## Crystals of the Cu3Au type: Debye temperature, shear modulus and lattice parameter a

UPET 0.3.1 calculations with PET-OMAD-S gave the Debye temperature, shear modulus and lattice parameter a of the 11 crystals of the Cu3Au type in the table. The mean atomic mass is not a calculated result but follows from the formula.

| crystal | mean atomic mass (u) | elastic Debye temperature (K) | shear modulus (GPa) | a (Å) |
|---|---|---|---|---|
| AlCu3 | 54.41 | 380 | 51.25 | 3.6298 |
| Cu3As | 66.39 | 285 | 34.20 | 3.6960 |
| Ag3As | 99.63 | 221 | 27.91 | 4.0822 |
| RhRu3 | 101.53 | 566 | 209.56 | 3.7681 |
| PdRu3 | 102.41 | 509 | 168.42 | 3.7889 |
| Ag3Sn | 110.58 | 193 | 22.99 | 4.1730 |
| La3Y | 126.41 | 100 | 5.71 | 5.1039 |
| CaTl3 | 163.30 | 139 | 15.70 | 4.7613 |
| Au3As | 166.46 | 82 | 6.26 | 4.1139 |
| AgIr3 | 171.13 | 330 | 113.66 | 3.8808 |
| Pt3Ru | 171.58 | 331 | 114.78 | 3.8760 |

Crystals with a higher Debye temperature tend to have a higher shear modulus. The tendency fails for AlCu3 compared with AgIr3. Its Debye temperature is higher (380 K against 330 K), but its shear modulus is lower (51.25 GPa against 113.66 GPa).